**Table of band gap, lattice parameter a and density for crystals with the cubic perovskite structure that contain oxygen**

The table lists the band gap, lattice parameter a and density of 10 crystals with the cubic perovskite structure that contain oxygen, which we calculate with r2SCAN in GPAW.

| crystal | band gap (eV) | a (Å) | density (g/cm³) |
|---|---|---|---|
| TiBiO3 | 0.00 | 3.94 | 8.2 |
| TaAgO3 | 2.36 | 3.96 | 9.0 |
| LaTiO3 | 0.00 | 3.94 | 6.4 |
| BaMoO3 | 0.00 | 4.04 | 7.1 |
| PbZrO3 | 2.85 | 4.15 | 8.0 |
| BaWO3 | 0.00 | 4.05 | 9.2 |
| HfCdO3 | 0.00 | 4.07 | 8.3 |
| BaZrO3 | 3.71 | 4.20 | 6.2 |
| CsNbO3 | 1.72 | 4.12 | 6.5 |
| ZrSnO3 | 2.10 | 4.14 | 6.0 |

- In most cases, a larger lattice parameter a goes with a larger band gap.
- HfCdO3 and TaAgO3 go against this tendency. The lattice parameter a of HfCdO3 is larger (4.07 Å against 3.96 Å), yet its band gap is smaller (0.00 eV against 2.36 eV).
- Among the crystals that contain zirconium, 3 in all, the mean band gap is 2.89 eV. For the rest it is 0.58 eV.